# Crystals that contain cobalt: density of states near the Fermi level and degree of spin polarisation near the Fermi level

The calculations used revPBE as implemented in SIESTA 5.4.2. They were carried out for 13 crystals that contain cobalt. The table gives the resulting density of states near the Fermi level and degree of spin polarisation near the Fermi level. The calculations used structures relaxed earlier with PBEsol.

| crystal | DOS within 0.2 eV of the Fermi level (states/eV per atom) | degree of spin polarisation (%) |
|---|---|---|
| CoRu (P3m1) | 1.057 | 3 |
| CoIr2 (CdI2 type) | 1.054 | 16 |
| In2CoCu (P-6m2) | 0.642 | 26 |
| ZrTiCoSi2 (I-4m2) | 0.869 | 40 |
| AlCo (R-3m) | 0.901 | 43 |
| Mn2Fe5Co (Amm2) | 1.036 | 44 |
| Co3RuSi4 (R3) | 0.566 | 47 |
| Al2Co2Cu (I4/mmm) | 0.717 | 53 |
| CoCuPt2 (Pmmm) | 0.868 | 58 |
| CoCuAgMo (F-43m) | 1.016 | 62 |
| Fe3Co4Ni (Amm2) | 0.913 | 62 |
| AlCo2Pt (Pmmm) | 1.178 | 67 |
| CoCuAg2 (P2/m) | 0.866 | 69 |

A crystal's degree of spin polarisation near the Fermi level gives no clear hint of its density of states near the Fermi level in this set. The degree of spin polarisation near the Fermi level ranges from 3 % for CoRu to 69 % for CoCuAg2.